For each of 12 crystals that contain phosphorus, the table gives formation energy, Young's modulus and transverse speed of sound. Values are results of PBEsol calculations carried out with the unnamed plane-wave code.

```
crystal        structure  formation energy (eV/atom)  Young's modulus (GPa)  transverse speed of sound (km/s)
Zn2Ge2Sb3P            C2                       -0.01                   82.2                             2.447
ZnP4              P2_1/c                       -0.11                   95.0                             3.251
CuPSe               Pnma                       -0.14                   75.2                             2.346
GaIn3P4             Amm2                       -0.24                   91.5                             2.770
Mg2GeSnAs3P           P1                       -0.26                   63.4                             2.440
Zn3In3AsP2Te3         Cm                       -0.30                   68.1                             2.201
Na4Mg4Sb3P            Cm                       -0.35                   31.4                             2.148
GaPSe2S2              C2                       -0.35                   37.4                             2.016
Al3Ga2InAs2P4         Cm                       -0.40                  105.4                             3.318
AlGaAsP               Pm                       -0.43                  113.2                             3.389
Al2AsP                Pm                       -0.50                  108.2                             3.721
Ta2P3              P-6m2                       -0.71                  219.5                             3.059
```

Of the crystals listed, Al2AsP has the highest transverse speed of sound, at 3.721 km/s, and GaPSe2S2 the lowest, at 2.016 km/s. Crystals with a higher transverse speed of sound tend to have a higher Young's modulus as well, though not in every case. Al3Ga2InAs2P4 and Ta2P3 do not follow this tendency. Al3Ga2InAs2P4 has the higher transverse speed of sound (3.318 km/s against 3.059 km/s), but its Young's modulus (105.4 GPa) is lower than that of Ta2P3 (219.5 GPa). The 3 crystals that contain aluminium have a mean transverse speed of sound of 3.476 km/s. For the others the mean is 2.520 km/s.

The results say nothing about whether every crystal listed can be produced. Some of them exist only on paper.